## Films that contain silver: mean nearest-neighbour distance and surface energy

Below are the calculated mean nearest-neighbour distance and surface energy of 8 films that contain silver. All values were obtained with r2SCAN in VASP.

```
crystal          crystal structure    film  mean nearest-neighbour distance (Å)  surface energy (J/m²)
Ag2PdO2(100)                  Immm   9.2 Å                               2.1277                   1.42
Cu2Ag(10-10)                 P-3m1  11.7 Å                               2.5166                   1.15
AgAu(11-20)                WC type   4.3 Å                               2.8207                   1.05
ZnAg3(0001)               P6_3/mmc   4.6 Å                               2.7886                   0.83
CdAg(110)                CsCl type  11.7 Å                               2.8904                   0.81
CuAg2Sn(010)                P2_1/m   6.8 Å                               2.7374                   0.80
CuAgAu2Sn2(001)               Immm   6.8 Å                               2.8267                   0.66
InAgSn(11-20)                 P3m1   8.7 Å                               2.8339                   0.43
```

Of the crystals listed, Ag2PdO2(100) has the highest surface energy (1.42 J/m²) and InAgSn(11-20) the lowest surface energy (0.43 J/m²). The mean nearest-neighbour distance is mostly smaller where the surface energy is higher, though not in every case. The tendency does not hold for AgAu(11-20) and CuAg2Sn(010). Although AgAu(11-20) has the higher surface energy, 1.05 J/m² compared with 0.80 J/m², its mean nearest-neighbour distance of 2.8207 Å is larger than the 2.7374 Å of CuAg2Sn(010). One more deviation occurs between CdAg(110) and CuAgAu2Sn2(001). Despite the higher surface energy of CdAg(110) (0.81 J/m², compared with 0.66 J/m² for CuAgAu2Sn2(001)), its mean nearest-neighbour distance is larger: 2.8904 Å against 2.8267 Å. Crystals that contain tin, 3 in number, average a surface energy of 0.63 J/m². The rest average 1.05 J/m².